**Crystals that contain lanthanum and their calculated density and mean nearest-neighbour distance**

In the table below are the density and mean nearest-neighbour distance of 16 crystals that contain lanthanum. These values were not taken from elsewhere but calculated by us with SevenNet-0 in SevenNet 0.13.0. The column for mean atomic mass is derived from the formulas alone and required no calculation.

| crystal | structure | mean atomic mass (u) | density (g/cm³) | mean nearest-neighbour distance (Å) |
|---|---|---|---|---|
| LaCdPd | P-62m | 119.25 | 8.115 | 2.9767 |
| LaPd2AsP | I4mm | 91.53 | 7.971 | 2.6019 |
| LaPd2P2 | I4/mmm | 82.74 | 7.692 | 2.5476 |
| LaCoTe | half-Heusler | 108.48 | 7.688 | 2.8368 |
| La2CuO4 | I4/mmm | 57.91 | 7.024 | 2.1369 |
| Ba2LaTaO6 | R-3 | 69.05 | 6.908 | 2.2077 |
| La4InCuO8 | C2/m | 61.57 | 6.684 | 2.1939 |
| LaAlO3 | cubic perovskite | 42.78 | 6.415 | 2.0635 |
| La4Sb2O3 | P-6m2 | 94.13 | 6.172 | 2.6082 |
| LaScHf2O7 | C2/c | 59.35 | 5.944 | 2.0208 |
| K2La2ZrSn3O12 | I4mm | 49.77 | 5.888 | 2.2104 |
| NaLaCd4P4 | P2/m | 73.54 | 5.242 | 2.6996 |
| LaY4P5 | R-3m | 64.94 | 4.538 | 2.8594 |
| LaFe3B4O12 | R32 | 27.08 | 4.254 | 1.5277 |
| Ca2LaNbO6 | Pmm2 | 40.80 | 3.801 | 2.0667 |
| Ca7La | P-6m2 | 52.43 | 2.092 | 3.8679 |

The density ranges from 2.092 g/cm³ for Ca7La up to 8.115 g/cm³ for LaCdPd. The table suggests that a higher density goes, more often than not, with a higher mean atomic mass. The comparison between La2CuO4 and NaLaCd4P4 runs the other way. Although the density of La2CuO4 is higher, at 7.024 g/cm³ against 5.242 g/cm³, its mean atomic mass is lower, at 57.91 u against 73.54 u. Although the atoms of NaLaCd4P4 are heavier, it is the less dense of the two because they take up more room, with a volume per atom of 23.299 Å³ against 13.690 Å³ for La2CuO4. Since density is the mean atomic mass divided by the volume per atom, the larger volume accounts for the result. If we group together the 3 crystals that contain palladium, their mean density comes to 7.926 g/cm³, while the other crystals average 5.588 g/cm³.